Table of mean nearest-neighbour distance, Poisson's ratio and longitudinal speed of sound for crystals of space group Pnnm

The table lists mean nearest-neighbour distance, Poisson's ratio and longitudinal speed of sound for 12 crystals of space group Pnnm, all calculated at the PBE level with CP2K.

| crystal | mean nearest-neighbour distance (Å) | Poisson's ratio | longitudinal speed of sound (km/s) |
|---|---|---|---|
| OsSe2 | 2.480 | 0.2304 | 5.102 |
| RuSb2 | 2.667 | 0.2203 | 5.020 |
| FeAs2 | 2.371 | 0.1847 | 6.243 |
| FeSe2 | 2.382 | 0.1896 | 5.824 |
| RuP2 | 2.289 | 0.1977 | 7.838 |
| FeS2 | 2.236 | 0.1687 | 8.064 |
| RuAs2 | 2.470 | 0.2150 | 6.000 |
| PtAs2 | 2.492 | 0.2721 | 4.721 |
| RuSe2 | 2.484 | 0.2371 | 5.591 |
| FeP2 | 2.246 | 0.1608 | 8.706 |
| OsAs2 | 2.472 | 0.2086 | 5.472 |
| OsP2 | 2.291 | 0.1946 | 6.754 |

Of all entries, RuSb2 has the largest mean nearest-neighbour distance (2.667 Å) and FeS2 the smallest (2.236 Å). The mean nearest-neighbour distance mostly runs against the longitudinal speed of sound here, with some exceptions. RuSb2 and PtAs2 go against this: RuSb2 has the higher longitudinal speed of sound (5.020 km/s against 4.721 km/s), yet its mean nearest-neighbour distance is larger, 2.667 Å against 2.492 Å.